Using VASP 6.6.1 and HSEsol, we obtained the minimum direct gap and electron affinity of 7 films with (10-10) faces, listed in the table that follows. We used structures that had previously been relaxed with r2SCAN.

```
crystal               crystal structure    film  minimum direct gap (eV)  electron affinity (eV)
LiGaPb2O6(10-10)                  P-31m  18.7 Å                     1.07                   6.376
Sn3N4(10-10)                     P6_3/m   7.6 Å                     0.87                   6.092
InN(10-10)                     wurtzite  12.2 Å                     0.84                   4.943
Al2Ga3SbAs3N3(10-10)               P31m  10.3 Å                     1.15                   3.908
MgZnSe2(10-10)                     R-3m   5.5 Å                     1.92                   3.824
KSnAs(10-10)                     P6_3mc   3.6 Å                     1.30                   3.519
Na3P(10-10)                    P6_3/mmc   4.3 Å                     0.49                   2.010
```

Comparing the electron affinity with the minimum direct gap, no clear trend emerges across these crystals. The minimum direct gap is largest for MgZnSe2(10-10) (1.92 eV) and smallest for Na3P(10-10) (0.49 eV).